Density and mean nearest-neighbour distance of crystals of space group Pmn2_1 that contain carbon

For 10 crystals of space group Pmn2_1 that contain carbon, we calculate the density and mean nearest-neighbour distance with PBE, running the calculations in VASP, and collect the results in the table below. The mean atomic mass does not come from the calculations. It follows directly from the chemical formula. Volumes from PBE tend to come out a little larger than measured, which makes the densities slightly too low.

| crystal | density (g/cm³) | mean atomic mass (u) | mean nearest-neighbour distance (Å) |
|---|---|---|---|
| Si3C | 2.68 | 24.1 | 1.9353 |
| Si2GeC | 3.69 | 35.2 | 2.0321 |
| Co2CS | 6.07 | 40.5 | 1.9645 |
| Ru2B3C | 7.67 | 41.1 | 1.8672 |
| CrTeC | 6.88 | 63.9 | 2.0884 |
| Os2B3C | 12.88 | 70.8 | 1.8761 |
| TaNbCN | 11.08 | 75.0 | 2.2470 |
| VWC | 11.61 | 82.3 | 2.0475 |
| Ru2TeC | 9.07 | 85.4 | 2.1553 |
| Ta2Nb2TeC2S | 10.15 | 91.4 | 2.3864 |

No crystal here has a mean nearest-neighbour distance above that of Ta2Nb2TeC2S, 2.3864 Å, and none falls below that of Ru2B3C, 1.8672 Å. Where the mean nearest-neighbour distance is larger, the mean atomic mass tends to be higher too. Compare Si2GeC with Os2B3C. The mean nearest-neighbour distance is larger for Si2GeC, 2.0321 Å against 1.8761 Å, and still the mean atomic mass of Si2GeC is lower: 35.2 u against 70.8 u.